Films with (11-20) faces: minimum direct gap, ionisation energy and electron affinity

Each of the 11 films with (11-20) faces in the table was calculated with HSE06+D3(BJ) using VASP, and the columns give their minimum direct gap, ionisation energy and electron affinity. The atomic positions and cell shapes had already been relaxed with PBEsol before the present calculations.

| crystal | crystal structure | film | minimum direct gap (eV) | ionisation energy (eV) | electron affinity (eV) |
|---|---|---|---|---|---|
| MgO(11-20) | wurtzite | 5.0 Å | 4.23 | 6.47 | 2.2 |
| AlGaPN(11-20) | P3m1 | 3.5 Å | 3.55 | 6.30 | 2.8 |
| Al4C3(11-20) | R-3m | 6.7 Å | 2.50 | 5.24 | 3.0 |
| ZnSe(11-20) | wurtzite | 11.9 Å | 3.05 | 6.38 | 3.3 |
| LiInTe2(11-20) | P3m1 | 4.5 Å | 3.01 | 6.37 | 3.4 |
| Li2Ag2BrCl3(11-20) | R3m | 9.5 Å | 3.76 | 7.17 | 3.4 |
| CdZnS2(11-20) | P3m1 | 7.9 Å | 3.32 | 6.80 | 3.5 |
| Al2PN(11-20) | R3m | 6.9 Å | 2.23 | 5.73 | 3.5 |
| GaInSb2(11-20) | R3m | 4.5 Å | 1.92 | 5.20 | 3.5 |
| Cd2HgSeS2(11-20) | P3m1 | 4.2 Å | 2.63 | 6.27 | 3.6 |
| Ga3AlAs4(11-20) | P3m1 | 10.0 Å | 2.17 | 5.60 | 3.7 |

- As a rule, though not always, a crystal with a higher ionisation energy also has a larger minimum direct gap.
- The trend does not hold for ZnSe(11-20) and AlGaPN(11-20). With 6.38 eV, ZnSe(11-20) has the higher ionisation energy (against 6.30 eV for AlGaPN(11-20)), but its minimum direct gap is smaller: 3.05 eV against 3.55 eV.
- The minimum direct gap ranges from 1.92 eV for GaInSb2(11-20) to 4.23 eV for MgO(11-20).